Maximum zone-centre phonon frequency without LO shift and formation energy for crystals that contain silicon

The table below gives calculated maximum zone-centre phonon frequency without LO shift and formation energy for 8 crystals that contain silicon, obtained with PBE as implemented in VASP.

| crystal | max. phonon at Γ, no LO shift (cm⁻¹) | formation energy (eV/atom) |
|---|---|---|
| VCo2Si (Heusler) | 310 | -0.44 |
| MgSiAs2 (I-42d) | 377 | -0.31 |
| Si6SnPb (R3m) | 427 | 0.23 |
| RuSi (P2_13) | 434 | -0.63 |
| SiSn (C2/c) | 457 | 0.11 |
| MgSiN2 (I-42d) | 850 | -1.16 |
| Si5PbN8 (R-3m) | 856 | -0.34 |
| HgSiAsN (P3m1) | 877 | 0.22 |

The highest formation energy in the table belongs to Si6SnPb (0.23 eV/atom), and the lowest to MgSiN2 (-1.16 eV/atom). The formation energy of a crystal here gives little indication of its maximum zone-centre phonon frequency without LO shift.